## Computed Poisson's ratio, elastic constant C11, transverse speed of sound and Young's modulus of crystals that contain tin

The table below lists 13 crystals that contain tin with their Poisson's ratio, elastic constant C11, transverse speed of sound and Young's modulus, all calculated with PET-OMat-S in UPET 0.3.1.

```
crystal,Poisson's ratio,C11 (GPa),transverse speed of sound (km/s),Young's modulus (GPa)
Mn2ReSn (Heusler),0.42,252.1,1.8,113.7
Si7Sn (P-4m2),0.24,149.4,4.1,122.1
Lu5Sn3 (P6_3/mcm),0.22,146.2,2.2,117.5
InPd2Sn (P4/mmm),0.41,128.3,1.3,51.2
CdSn3S4 (Pm-3m),0.30,127.1,2.3,70.0
Cd2SnS3 (P-3m1),0.32,97.7,2.2,69.3
Mg3SnTe2S2 (P4/mmm),0.26,95.3,2.5,68.2
CuAuSn2 (P3m1),0.35,93.8,1.6,64.0
Ge4SnC (P3m1),0.30,86.4,2.2,70.2
CuAg2Sn (P3m1),0.44,84.1,1.0,27.6
HfSnS4 (P-4m2),0.23,83.5,2.3,63.4
SnPbSe2 (P4/mmm),0.29,75.5,1.8,58.3
Sn2Pb2TeSe2S (P4/mmm),0.30,73.2,1.8,56.4
```

Of all the crystals listed, Si7Sn has the highest transverse speed of sound at 4.1 km/s, while CuAg2Sn has the lowest at 1.0 km/s. As a rule of thumb for this table, the higher the transverse speed of sound, the lower the Poisson's ratio, although the trend is not strict. For Cd2SnS3 against SnPbSe2 it works the other way: the higher transverse speed of sound belongs to Cd2SnS3 (2.2 km/s against 1.8 km/s), but the Poisson's ratio of Cd2SnS3 is higher (0.32 against 0.29).